## Crystals that contain tantalum and their calculated density and volume per atom

The table below lists the density and volume per atom of 17 crystals that contain tantalum, all calculated with PET-OMAD-S+D3(BJ) in UPET.

\begin{tabular}{lrrr}
\hline
crystal & structure & density (g/cm³) & volume per atom (Å³) \\
\hline
TaAs2 & C2/m & 10.7 & 17.066 \\
Ta3N5 & Cmcm & 10.2 & 12.498 \\
TaNb2VN4 & Pmm2 & 9.9 & 9.902 \\
TaBiO4 & I4\_1/amd & 8.2 & 15.352 \\
TaNb3P4 & C2 & 8.1 & 15.012 \\
ScTaO4 & P-4m2 & 7.9 & 10.173 \\
TaAsO4 & Cmmm & 7.5 & 11.869 \\
Ba2ScTaO6 & Fm-3m & 7.3 & 13.514 \\
NaTaO3 & P4/mbm & 7.2 & 11.664 \\
KTaO3 & cubic perovskite & 7.1 & 12.462 \\
La2TaSbO8 & Cm & 7.1 & 13.789 \\
Ba3SrTa2O9 & P6\_3/mmc & 7.0 & 15.975 \\
Ta3VO10 & Pm & 6.9 & 13.013 \\
LaTiTaO6 & Pna2\_1 & 6.9 & 12.454 \\
TaVAl2O8 & I-4 & 6.2 & 9.263 \\
NaLiTaVO6 & R3 & 5.7 & 10.346 \\
TaVO5 & Pmc2\_1 & 5.0 & 14.829 \\
\hline
\end{tabular}

The volume per atom and the density show no clear relation to each other in this table. Mass and volume combine into density in a simple way: the mean atomic mass divided by the volume per atom, which for u and Å³ becomes g/cm³ after multiplication by 1.6605. Although the volume per atom of Ta3N5 (12.498 Å³) is almost equal to that of LaTiTaO6 (12.454 Å³), their densities differ markedly, at 10.2 g/cm³ and 6.9 g/cm³. A mean density of 6.9 g/cm³ is found for the 13 crystals that contain oxygen, against 9.7 g/cm³ for all other entries.